This table holds calculated values for 9 crystals that contain cadmium. It gives their density, volume per atom and band gap. r2SCAN in the unnamed plane-wave code was used.

```
crystal       structure  density (g/cm³)  volume per atom (Å³)  band gap (eV)
Cd4Pt3             C2/m            12.05                 20.37           0.00
CdPd            WC type            10.53                 17.26           0.00
Mg2ZnCdSe4       P4/mmm             5.40                 20.85           0.00
CdSi2         CdI2 type             4.69                 19.90           0.00
CsCd4As3           R-3m             5.91                 28.34           0.00
Cd3Ni2Ag2Sn3         Pm             8.61                 19.80           0.00
ZnCdTeSe             Cm             5.57                 28.64           0.65
AlCd2AgTe4           Pm             5.46                 33.06           0.67
Cd5Se2S3          I-4m2             5.07                 26.72           1.26
```

Crystals with a larger volume per atom mostly have a larger band gap. Compare ZnCdTeSe and Cd5Se2S3. ZnCdTeSe has a larger volume per atom, 28.64 Å³ against 26.72 Å³. Yet its band gap is smaller, 0.65 eV against 1.26 eV. The largest value of the volume per atom is 33.06 Å³, for AlCd2AgTe4. The smallest is 17.26 Å³, for CdPd. For CsCd4As3, the volume per atom is 28.34 Å³ and the band gap is 0.00 eV. For ZnCdTeSe, they are 28.64 Å³ and 0.65 eV. So the volume per atom matches closely, but the band gap clearly differs.